### The distance to the site's neighbours and change in volume per atom of point defects in crystals that contain aluminium

Calculations with PBE+D3(BJ) in the unnamed plane-wave code have given us the distance to the site's neighbours and change in volume per atom of 12 point defects in crystals that contain aluminium, which are set out in the table below.

```
crystal      crystal structure                      defect  mean distance to neighbours (Å)  change in volume (%)
Al2Ga2Se3S                P3m1  Bi-doped, cell of 48 atoms                             2.74                 1.265
AlS                     P6_3mc   I-doped, cell of 48 atoms                             2.76                 1.224
AlGaIn2Se3S               P3m1  Ge-doped, cell of 32 atoms                             2.59                 1.157
Al8Se5S3                  P3m1  Sn-doped, cell of 48 atoms                             2.65                -0.108
Al2SeS                   P-6m2   P-doped, cell of 72 atoms                             2.30                -0.377
Al3Ga5Se8                 P3m1  Si-doped, cell of 64 atoms                             2.42                -0.439
AlInSe2                     Cm                    11.1% Zn                             2.61                -0.903
Al8Se7S                     Cm  Si-doped, cell of 32 atoms                             2.42                -1.231
NaAlTe2                   Amm2  As-doped, cell of 36 atoms                             2.59                -1.587
AlB2PN2                     Cm                        5% O                             1.42                -1.758
Al4Se3S                   P3m1  Si-doped, cell of 32 atoms                             2.41                -1.878
AlBPN                    P-6m2  Si-doped, cell of 36 atoms                             1.71                -3.466
```

There is a general tendency for the change in volume per atom to be larger where the distance to the site's neighbours is larger, even if not every crystal follows it. The comparison between As-doped NaAlTe2 and P-doped Al2SeS runs the other way. Although the distance to the site's neighbours of As-doped NaAlTe2 is larger, at 2.59 Å against 2.30 Å, its change in volume per atom is smaller, at -1.587 % against -0.377 %.